### Crystals of space group Pm-3m that contain nitrogen: elastic constant C44, elastic constant C12 and Poisson's ratio

Calculations with PBE in Quantum ESPRESSO 7.5 supply the elastic constant C44, elastic constant C12 and Poisson's ratio of the 11 crystals of space group Pm-3m that contain nitrogen shown below. The column of mean atomic mass is derived from the chemical formulae rather than from the calculations.

| crystal | C44 (GPa) | C12 (GPa) | mean atomic mass (u) | Poisson's ratio |
|---|---|---|---|---|
| ScGa3N4 | 172.1 | 137 | 39 | 0.23 |
| Sc3AlN4 | 178.5 | 115 | 27 | 0.19 |
| Sc3GaN4 | 156.5 | 114 | 33 | 0.21 |
| YGa3N4 | 132.8 | 124 | 44 | 0.25 |
| Ti3NbN4 | 149.5 | 106 | 37 | 0.23 |
| Hf3TiN4 | 131.7 | 115 | 80 | 0.25 |
| Zr4CN3 | 134.5 | 107 | 52 | 0.23 |
| Ga3AlN4 | 223.6 | 164 | 37 | 0.22 |
| Hf4CN3 | 144.4 | 113 | 96 | 0.23 |
| TiGa3N4 | 125.0 | 152 | 39 | 0.28 |
| Ti4CN3 | 184.2 | 114 | 31 | 0.20 |

The Poisson's ratio ranges from 0.19 for Sc3AlN4 to 0.28 for TiGa3N4. A tendency is apparent: the elastic constant C44 is mostly lower in those crystals where the Poisson's ratio is higher. Compare Ga3AlN4 and Sc3AlN4: the Poisson's ratio is higher for Ga3AlN4 (0.22 against 0.19), whereas the elastic constant C44 of Ga3AlN4 is higher (223.6 GPa against 178.5 GPa). This does not follow the tendency. A mean Poisson's ratio of 0.21 is found for the 3 crystals that contain scandium, and one of 0.24 for all other crystals in the table.